# Crystals of space group P3m1: volume per atom, formation energy and density

For 14 crystals of space group P3m1, the table gives the volume per atom, formation energy and density as calculated with PET-MAD-S 1.6 in UPET. We cannot tell from such calculations whether every crystal here can be made. A few of them exist only on paper.

| crystal | volume per atom (Å³) | formation energy (eV/atom) | density (g/cm³) |
|---|---|---|---|
| PdPtBiSb | 21.921 | -0.3619 | 11.973 |
| Nb2WCN2 | 10.824 | -0.8869 | 10.475 |
| Hg3SeS2 | 27.315 | -0.2311 | 7.547 |
| ZnBe3Hg2Te6 | 27.722 | -0.3323 | 6.285 |
| AlGa2In3As3N3 | 18.921 | -0.1832 | 5.687 |
| VGe2B | 15.149 | 0.4031 | 5.673 |
| Ge3C | 17.038 | 0.5602 | 5.602 |
| Cd6TeSe2S3 | 27.962 | -0.7432 | 5.227 |
| AlGa4In3As8 | 24.917 | -0.4078 | 5.205 |
| Cu2ICl | 23.294 | -0.3922 | 5.158 |
| MgZn3Te2Se2 | 26.667 | -0.8015 | 4.932 |
| Zn4TeSeS2 | 22.524 | -0.8225 | 4.905 |
| Mg3Zn4CdSe8 | 24.809 | -1.0602 | 4.512 |
| ScGaBN3 | 10.628 | -0.7977 | 4.362 |

The volume per atom does not follow the formation energy in any clear way across these crystals. The volume per atom is largest for Cd6TeSe2S3 and smallest for ScGaBN3: 27.962 Å³ against 10.628 Å³.